**The band gaps of crystals of space group R3m**

Listed below are the band gaps of 9 crystals of space group R3m, as calculated in CP2K 2026.2 with LDA. Prior to these calculations, the crystal structures were relaxed with PBE. Whereas the other quantities were calculated, the mean atomic mass is fixed by the chemical formula.

| crystal | band gap (eV) | mean atomic mass (u) |
|---|---|---|
| CdPbTeSe | 0.0 | 132 |
| Ga3InSb4 | 0.0 | 101 |
| Al3InSb4 | 0.5 | 85 |
| Cu3Ag2BrCl4 | 0.0 | 63 |
| Al3InAs4 | 0.6 | 62 |
| MgZnIN | 0.0 | 58 |
| Al3InP4 | 1.1 | 40 |
| YAlN2 | 1.8 | 36 |
| MgZnO2 | 1.4 | 30 |

Crystals with a larger band gap tend to have a lower mean atomic mass, although the relation is not strict. The tendency does not hold for Al3InSb4 and MgZnIN. The band gap is 0.5 eV for Al3InSb4 and 0.0 eV for MgZnIN, but the mean atomic mass of Al3InSb4, 85 u, is higher than the 58 u of MgZnIN.

In the sequence Al3InP4 1.1 eV, Al3InAs4 0.6 eV, Al3InSb4 0.5 eV, where only one element changes down a group, each step brings a fall in the band gap. Separating the 4 crystals that contain aluminium from the remainder gives mean values of the band gap of 1.0 eV and 0.3 eV, respectively. Measured band gaps are usually larger than those calculated with LDA.